## Calculated minimum direct gap, effective electron mass and effective hole mass for crystals of four elements

Below you will find 10 crystals of four elements, each with its minimum direct gap, effective electron mass and effective hole mass as calculated in VASP with SCAN. Before these calculations, the structures were relaxed with LDA, which is a different method from the one used for the values here.

| crystal | structure | minimum direct gap (eV) | electron mass (mₑ) | hole mass (mₑ) |
|---|---|---|---|---|
| Cs2RbBiF6 | Fm-3m | 5.39 | 0.964 | 1.323 |
| Cs2AgBiF6 | Fm-3m | 3.72 | 0.756 | 0.758 |
| La2AlGaS6 | C2/m | 1.06 | 0.460 | 0.539 |
| Hf2AgIrSn2 | R3m | 1.41 | 0.451 | 0.460 |
| Cs2TlBiF6 | Fm-3m | 2.82 | 0.429 | 0.342 |
| Cs2InBiF6 | Fm-3m | 1.76 | 0.380 | 0.278 |
| La2AlGaSe6 | C2/m | 0.60 | 0.336 | 0.402 |
| RbPbI2Br | Pmmm | 2.38 | 0.242 | 0.354 |
| ScGaIn4N6 | P3m1 | 0.69 | 0.130 | 0.359 |
| Cd3HgTe2Se2 | Pmm2 | 0.35 | 0.042 | 0.105 |

The minimum direct gap and the effective electron mass mostly move together in this table, with a larger minimum direct gap usually meaning a larger effective electron mass. An example that does not fit is RbPbI2Br, whose minimum direct gap of 2.38 eV is larger than the 1.06 eV of La2AlGaS6, while its effective electron mass, at 0.242 mₑ, is smaller than the 0.460 mₑ of La2AlGaS6. Of the crystals in the table, Cs2RbBiF6 has the largest minimum direct gap (5.39 eV) and Cd3HgTe2Se2 the smallest minimum direct gap (0.35 eV). Among the 4 crystals that contain bismuth, the minimum direct gap averages 3.42 eV, while the other crystals average 1.08 eV.